Calculated minimum direct gap, formation energy and mean nearest-neighbour distance of crystals of space group Imm2 that contain oxygen

The following data cover 8 crystals of space group Imm2 that contain oxygen. Their minimum direct gap, formation energy and mean nearest-neighbour distance were calculated with r2SCAN, using VASP.

| crystal | minimum direct gap (eV) | formation energy (eV/atom) | mean nearest-neighbour distance (Å) |
|---|---|---|---|
| Zn3Cd2O5 | 0.48 | −1.44 | 2.01 |
| Mg2CdWO6 | 2.15 | −2.19 | 1.93 |
| NaLaSn2O6 | 2.94 | −2.39 | 2.12 |
| Sr2CdWO6 | 3.56 | −2.58 | 2.11 |
| ZrSi2GeO8 | 3.43 | −2.70 | 1.80 |
| HfTiPb2O6 | 3.15 | −2.71 | 2.04 |
| Zr2Si3O10 | 5.95 | −3.16 | 1.69 |
| HfSiO4 | 5.40 | −3.30 | 1.69 |

Crystals with a larger minimum direct gap tend to have a lower formation energy. One departure from the tendency involves Sr2CdWO6 and HfTiPb2O6. Although Sr2CdWO6 has the larger minimum direct gap of the two, at 3.56 eV against 3.15 eV, its formation energy of −2.58 eV/atom is higher than the −2.71 eV/atom of HfTiPb2O6. At 5.95 eV, the minimum direct gap of Zr2Si3O10 is the largest in the table. The minimum direct gap of Zn3Cd2O5, at 0.48 eV, is the smallest.